## Crystals of space group P6_3/mmc: formation energy, effective electron mass, band gap and effective hole mass

This table shows the formation energy, effective electron mass, band gap and effective hole mass of 10 crystals of space group P6_3/mmc. None of the values is measured: all were calculated in VASP with PBEsol.

| crystal | formation energy (eV/atom) | electron mass (mₑ) | band gap (eV) | hole mass (mₑ) |
|---|---|---|---|---|
| CsLaO2 | -2.67 | 0.531 | 2.829 | 1.5 |
| ScGa3C3 | 0.05 | 0.502 | 0.313 | 0.3 |
| NaNbSe2 | -1.04 | 0.493 | 0.476 | 0.8 |
| MgTlCl3 | -1.53 | 0.415 | 4.234 | 1.7 |
| RbMgBO3 | -2.36 | 0.408 | 4.087 | 1.4 |
| YGaO3 | -2.84 | 0.351 | 2.630 | 1.1 |
| Zn2AlInO5 | -1.99 | 0.246 | 1.607 | 1.3 |
| LiBC | -0.40 | 0.179 | 0.774 | 0.6 |
| K2LiAs | -0.41 | 0.138 | 0.435 | 0.8 |
| KZnAs | -0.44 | 0.045 | 0.382 | 0.1 |

The effective hole mass ranges from 0.1 mₑ for KZnAs to 1.7 mₑ for MgTlCl3. Crystals with a larger band gap tend to have a larger effective hole mass as well.

An exception is LiBC. Its band gap (0.774 eV) is larger than that of K2LiAs (0.435 eV), while its effective hole mass (0.6 mₑ) is smaller than that of K2LiAs (0.8 mₑ). The 4 crystals that contain oxygen have a mean effective hole mass of 1.3 mₑ, while the others average 0.7 mₑ.

Measured band gaps are usually larger than those calculated with PBEsol.